Calculated volume per atom and lattice parameter c for crystals of space group Cc that contain nitrogen

The data cover 14 crystals of space group Cc that contain nitrogen. For each one the table gives the volume per atom and lattice parameter c. We calculated them with PBE, using Quantum ESPRESSO 7.5.

| crystal | volume per atom (Å³) | c (Å) |
|---|---|---|
| SiGeN2O | 13.173 | 5.0319 |
| YAlGaN3 | 13.097 | 5.2243 |
| ScAl3N4 | 11.559 | 6.0072 |
| Zr2SiN4 | 12.129 | 5.7959 |
| Si3Ge3N8 | 11.660 | 5.8312 |
| YGaInN3 | 15.029 | 5.4773 |
| AlGaInN3 | 12.613 | 5.3289 |
| Ge2SiN4 | 10.982 | 5.8356 |
| Ga3P2N | 17.342 | 6.2955 |
| HfGeN2O | 17.592 | 5.4729 |
| ZrSiN2O | 15.649 | 5.3816 |
| MgMnZnN3 | 11.775 | 5.1805 |
| SiPb2N4 | 13.962 | 6.1027 |
| Hf2SiN4 | 11.880 | 5.7649 |

The largest volume per atom belongs to HfGeN2O (17.592 Å³). The smallest volume per atom belongs to Ge2SiN4 (10.982 Å³). The lattice parameter c does not follow the volume per atom in any clear way in these data.

The calculations cannot tell whether each crystal can be made. Some of them are known only from calculations.